**Calculated minimum optical phonon frequency, maximum zone-centre phonon frequency without LO shift, mean nearest-neighbour distance and formation energy of crystals of space group Cmme**

The table below lists the minimum optical phonon frequency, maximum zone-centre phonon frequency without LO shift, mean nearest-neighbour distance and formation energy of 12 crystals of space group Cmme, all calculated with PET-OMat-S in UPET.

```
crystal    min. optical phonon at Γ (cm⁻¹)  max. phonon at Γ, no LO shift (cm⁻¹)  mean nearest-neighbour distance (Å)  formation energy (eV/atom)
CoRu                                  -184                                249.81                                 2.49                        0.39
ScGeSbS4                              -184                                273.33                                 2.65                       -0.71
Li3AuSe2                              -125                                510.09                                 2.40                       -0.81
CoCu3                                  -98                                276.97                                 2.45                        0.08
CoCu                                   -97                                278.48                                 2.41                        0.12
Cu3Rh                                  -87                                248.05                                 2.51                        0.11
WMo3                                    52                                248.95                                 2.74                        0.00
HfCoPtSi2                               54                                540.92                                 2.41                       -0.76
HfCoIrSi2                               62                                527.89                                 2.41                       -0.80
HfCoPdSi2                               81                                518.89                                 2.41                       -0.70
HfCoNiSi2                               86                                505.85                                 2.37                       -0.74
WMoSi4                                 124                                429.62                                 2.61                       -0.41
```

As a loose trend, the formation energy is lower in those crystals whose maximum zone-centre phonon frequency without LO shift is higher. The comparison of CoCu with WMo3 goes against the trend. With 278.48 cm⁻¹ to 248.95 cm⁻¹, CoCu has the higher maximum zone-centre phonon frequency without LO shift, but with 0.12 eV/atom to 0.00 eV/atom, its formation energy is the higher of the two.

A further exception comes from CoRu and Cu3Rh. The maximum zone-centre phonon frequency without LO shift of CoRu is higher, 249.81 cm⁻¹ compared with 248.05 cm⁻¹, but its formation energy of 0.39 eV/atom is higher than the 0.11 eV/atom found for Cu3Rh. The formation energy spans the range from -0.81 eV/atom for Li3AuSe2 to 0.39 eV/atom for CoRu. If the table is split in two, the 3 crystals that contain copper average 0.10 eV/atom in formation energy, while the remaining ones average -0.50 eV/atom.

Readers scanning the phonon frequencies will find that imaginary values appear as negative numbers. A single one is enough to show that the structure cannot remain stable in this form.